## Crystals of three elements: computed mean nearest-neighbour distance and elastic constant C11

Listed are 14 crystals of three elements with their mean nearest-neighbour distance and elastic constant C11, all calculated with PET-MAD-S 1.6 as implemented in UPET.

| crystal | structure | mean nearest-neighbour distance (Å) | C11 (GPa) |
|---|---|---|---|
| Al2InN3 | I4/mmm | 2.0078 | 512.30 |
| Al3GaPd4 | R3 | 2.5702 | 222.37 |
| Al2SbP3 | P3m1 | 2.4034 | 108.67 |
| HgPbSe2 | R-3m | 2.9492 | 71.89 |
| LiZnP | half-Heusler | 2.4724 | 130.85 |
| GaAlSb2 | P3m1 | 2.6659 | 93.85 |
| HgGeTe2 | R-3m | 2.9959 | 78.47 |
| P3Se2S | P-3m1 | 2.6050 | 121.54 |
| SrMgS2 | R-3m | 2.7550 | 107.00 |
| Ag3Au2Pd3 | P4mm | 2.8234 | 150.03 |
| ZnPbS2 | R-3m | 2.6812 | 101.33 |
| NaCuBr2 | P4/mmm | 2.8026 | 54.22 |
| CsSnF3 | cubic perovskite | 2.5596 | 97.14 |
| Cd2NF | P-3m1 | 2.3782 | 170.88 |

The mean nearest-neighbour distances span 2.0078 Å (Al2InN3) to 2.9959 Å (HgGeTe2). In general, the elastic constant C11 is lower where the mean nearest-neighbour distance is larger. Ag3Au2Pd3 and CsSnF3 go against this tendency: Ag3Au2Pd3 has the larger mean nearest-neighbour distance (2.8234 Å against 2.5596 Å), yet its elastic constant C11 is higher (150.03 GPa against 97.14 GPa). Another counterexample comes from Al3GaPd4, whose mean nearest-neighbour distance (2.5702 Å) is larger than that of Al2SbP3 (2.4034 Å). Its elastic constant C11, however, is higher, at 222.37 GPa versus 108.67 GPa for Al2SbP3.